Crystals that contain oxygen: minimum direct gaps

This table gives minimum direct gaps for 11 crystals that contain oxygen. None of these values are measured. They come from MS2 calculations carried out in GPAW. Structural relaxation was done beforehand with r2SCAN. Unlike the other columns, the mean atomic mass follows from the chemical formula and needs no calculation.

```
crystal	mean atomic mass (u)	minimum direct gap (eV)
Sc2HfGeO7 (Cm)	41.2	4.988
ScTaO4 (P-4m2)	48.3	3.110
MgZn2O3 (I-4m2)	33.8	1.480
CaZnO2 (P-6m2)	34.4	1.359
CaSnO3 (cubic perovskite)	41.4	3.164
Cs2K3CuTeO2 (P-4m2)	67.4	1.325
ZnCdC2O6 (R-3)	29.8	4.298
BaTiO3 (P4mm)	46.6	2.615
HfO2 (fluorite)	70.2	4.025
MgZnO2 (P-6m2)	30.4	2.047
Cs2K3LiTeO2 (P-4m2)	61.1	0.869
```

- The minimum direct gap ranges from 0.869 eV for Cs2K3LiTeO2 to 4.988 eV for Sc2HfGeO7.
- We see no clear trend connecting the minimum direct gap to the mean atomic mass here.
- Compare Sc2HfGeO7 and CaSnO3. Their mean atomic masses are almost equal, 41.2 u and 41.4 u, while the minimum direct gap is 4.988 eV for Sc2HfGeO7 and 3.164 eV for CaSnO3.